Using r2SCAN in VASP, density, volume per atom and effective hole mass were calculated for 10 crystals of space group R3, and the table gives the results.

```
crystal,density (g/cm³),volume per atom (Å³),hole mass (mₑ)
LaLuYAlO6,6.5,13.3,2.59
Si5Ge2PbC4,5.1,14.7,0.39
MgCdGeSnO6,6.4,11.0,1.96
InSnPS6,4.0,20.9,0.69
Ga7As6P,5.1,22.4,0.14
La2LuScO6,6.1,16.2,1.16
ScIn5N6,6.3,15.4,0.38
ScAlIn2O6,5.8,11.4,1.60
ScAl2GaSe6,4.9,21.8,0.86
Mg2TiSiO6,3.9,9.4,1.62
```

A tendency is clear: where the volume per atom is larger, the effective hole mass is mostly smaller. Against the trend, the effective hole mass of ScAl2GaSe6 (0.86 mₑ) is larger than that of ScIn5N6 (0.38 mₑ), even though the volume per atom of ScAl2GaSe6 is larger, 21.8 Å³ against 15.4 Å³. With 2.59 mₑ, LaLuYAlO6 has the largest effective hole mass in the table, while Ga7As6P has the smallest, 0.14 mₑ. On average, the effective hole mass is 1.79 mₑ for the 5 crystals that contain oxygen and 0.49 mₑ for the others.